This table holds the density of states near the Fermi level and maximum shift of a host atom of 14 point defects in crystals that contain tin. All values were computed in VASP at the r2SCAN+D3(BJ) level.

| crystal | crystal structure | defect | DOS within 0.4 eV of the Fermi level (states/eV per atom) | max. shift of a host atom (Å) |
|---|---|---|---|---|
| HfSnTe2Se2 | Pm | Se vacancy (next to 1 Hf and 2 Sn), cell of 23 atoms | 0.267 | 0.820 |
| CdSn5O6 | Pmm2 | O vacancy (site 4 of 4), cell of 23 atoms | 0.117 | 0.546 |
| TiSnTe2Se2 | Pm | Se vacancy (next to 2 Sn and 1 Ti), cell of 23 atoms | 0.396 | 0.499 |
| NbSnS4 | P3m1 | Sn interstitial, cell of 25 atoms | 0.292 | 0.473 |
| TiSnTe2S2 | P3m1 | Ti vacancy, cell of 23 atoms | 0.290 | 0.395 |
| TaSnS4 | P-3m1 | Sn-on-S antisite (next to 3 Ta), cell of 24 atoms | 0.300 | 0.355 |
| HfSnTe3S | Pm | Te vacancy (site 3 of 3), cell of 23 atoms | 0.232 | 0.331 |
| Pt2SnSe6 | P-3m1 | Sn vacancy, cell of 35 atoms | 0.378 | 0.258 |
| TaSnSe4 | P2/m | Sn vacancy, cell of 23 atoms | 0.229 | 0.216 |
| PtSnSe4 | P-3m1 | Sn-on-Se antisite (next to 3 Pt), cell of 24 atoms | 0.261 | 0.201 |
| PtSnSe3S | P3m1 | H interstitial, cell of 25 atoms | 0.264 | 0.146 |
| Sn2TeSeS2 | P3m1 | Te vacancy, cell of 23 atoms | 0.239 | 0.123 |
| SnTe2 | CdI2 type | Sn-on-Te antisite, cell of 27 atoms | 0.523 | 0.109 |
| Sn2TeS3 | P3m1 | Te-on-Sn antisite (next to 6 S), cell of 24 atoms | 0.199 | 0.078 |

Of the crystals in the table, the Se vacancy in HfSnTe2Se2 has the largest maximum shift of a host atom, 0.820 Å, and the Te-on-Sn antisite in Sn2TeS3 the smallest, 0.078 Å. Sorted by density of states near the Fermi level, the crystals show no clear pattern in their maximum shifts of a host atom. With a density of states near the Fermi level of 0.267 states/eV per atom for the Se vacancy in HfSnTe2Se2 and 0.264 states/eV per atom for the H interstitial in PtSnSe3S, the two are close in density of states near the Fermi level. Their maximum shifts of a host atom, 0.820 Å and 0.146 Å, are not.